**Computed mean nearest-neighbour distance, electron affinity, band gap and surface energy for a set of films that contain vanadium**

The mean nearest-neighbour distance, electron affinity, band gap and surface energy given here for 6 films that contain vanadium were obtained by calculation, with r2SCAN+rVV10 as the method and the unnamed code as the code.

```
crystal     crystal structure    film  mean nearest-neighbour distance (Å)  electron affinity (eV)  band gap (eV)  surface energy (J/m²)
NbVO5(010)                 Cm   7.4 Å                               1.7283                   4.992           2.31                   0.64
TaVO5(010)             P2_1/m   3.7 Å                               1.7511                   4.951           2.24                   0.72
LuVO4(110)           I4_1/amd   7.5 Å                               1.7912                   4.863           3.01                   1.15
YVO4(101)              I4_1/a   9.1 Å                               1.7967                   2.976           3.41                   1.29
BiVO4(100)             P4/nbm   5.6 Å                               1.7988                   5.008           2.82                   0.36
MgVO3(010)               Cmcm  20.3 Å                               1.8172                   3.743           1.46                   0.98
```

Among all entries, BiVO4(100) shows the largest electron affinity and YVO4(101) the smallest electron affinity, with values of 5.008 eV and 2.976 eV respectively. In general, a larger electron affinity goes along with a lower surface energy in these crystals, with some exceptions. Not every pair fits the tendency. The electron affinity of LuVO4(110) (4.863 eV) is larger than that of MgVO3(010) (3.743 eV), but the surface energy of LuVO4(110), 1.15 J/m², is higher than the 0.98 J/m² found for MgVO3(010).